Calculation record: substitution energy and maximum gap near the Fermi level of titanium-doped crystals

Calculations with PBE in Quantum ESPRESSO gave the substitution energy and maximum gap near the Fermi level of 13 titanium-doped crystals, which the table reports.

| crystal | crystal structure | defect | substitution energy (eV) | max. gap near the Fermi level (eV) |
|---|---|---|---|---|
| InGaZnO4 | R3m | Ti-doped, cell of 28 atoms | -2.458 | 1.383 |
| SnO2 | Cmmm | Ti-doped, −2.4% biaxial strain in the (110) plane, cell of 24 atoms | -4.176 | 1.573 |
| HfO2 | P4_2/nmc | Ti-doped, cell of 24 atoms | 1.661 | 3.516 |
| MgTa2O6 | P4_2/mnm | Ti-doped, cell of 36 atoms | 1.964 | 2.732 |
| YAl2N3 | P-3m1 | Ti-doped, cell of 24 atoms | -1.075 | 0.346 |
| Sc2Si2O7 | C2/m | Ti-doped, cell of 33 atoms | 2.368 | 3.370 |
| Al3InN4 | Pm-3m | Ti-doped, cell of 32 atoms | -4.175 | 1.871 |
| AlGa3In2N6 | P3m1 | Ti-doped, cell of 48 atoms | 0.317 | 0.489 |
| GaIn3O6 | R3 | Ti-doped, cell of 40 atoms | -3.049 | 1.294 |
| TaNbO5 | Pm | Ti-doped, cell of 28 atoms | 1.104 | 1.856 |
| K2TaNbO6 | R3m | Ti-doped, cell of 40 atoms | 1.438 | 2.136 |
| ZrSiO4 | I-4m2 | Ti-doped, −3.6% biaxial strain in the (001) plane, cell of 30 atoms | 0.214 | 2.535 |
| Li2TaNbO6 | R3 | Ti-doped, cell of 40 atoms | 2.440 | 3.372 |

The maximum gap near the Fermi level ranges from 0.346 eV for Ti-doped YAl2N3 to 3.516 eV for Ti-doped HfO2. Ordering the crystals by substitution energy shows that the maximum gap near the Fermi level is generally larger where the substitution energy is higher. The tendency does not hold for Ti-doped AlGa3In2N6 compared with Ti-doped Al3InN4. Although the substitution energy of Ti-doped AlGa3In2N6 is higher, at 0.317 eV against -4.175 eV, its maximum gap near the Fermi level of 0.489 eV is smaller than the 1.871 eV of Ti-doped Al3InN4. A mean maximum gap near the Fermi level of 2.377 eV is found for the 10 crystals that contain oxygen, compared with 0.902 eV for the rest. Only neutral defects are considered. Atoms removed or added are exchanged with the pure elements.